# Computed formation energy and minimum direct gap of crystals of space group P-3c1 that contain oxygen

For 10 crystals of space group P-3c1 that contain oxygen, the table reports the formation energy and minimum direct gap. These are calculated values: VASP was used with PBE throughout. The mean atomic mass depends only on the formula and is listed for reference, not as a calculated result.

```
crystal     formation energy (eV/atom)  minimum direct gap (eV)  mean atomic mass (u)
CaAl2Si2O8                       -3.01                      4.7                 21.40
CaIn2Si2O8                       -2.36                      2.7                 34.91
Mg4V2O9                          -2.56                      2.0                 22.87
CaGa2Si2O8                       -2.53                      3.8                 27.98
BaSc2Si2O8                       -3.13                      4.6                 31.65
Mg4Ta2O9                         -2.85                      4.3                 40.21
CaSc2Si2O8                       -3.12                      4.8                 24.17
Mg4Bi2O9                         -1.87                      1.2                 43.94
Mg4Sb2O9                         -2.18                      2.7                 32.32
MgSc2Si2O8                       -3.00                      4.9                 22.95
```

As a general tendency, the minimum direct gap is smaller where the formation energy is higher. MgSc2Si2O8 and BaSc2Si2O8 go against this tendency. The formation energy of MgSc2Si2O8 (-3.00 eV/atom) is higher than that of BaSc2Si2O8 (-3.13 eV/atom), yet its minimum direct gap (4.9 eV) is larger than the minimum direct gap of BaSc2Si2O8 (4.6 eV). MgSc2Si2O8 has the largest minimum direct gap in this set, 4.9 eV, while Mg4Bi2O9 has the smallest, 1.2 eV.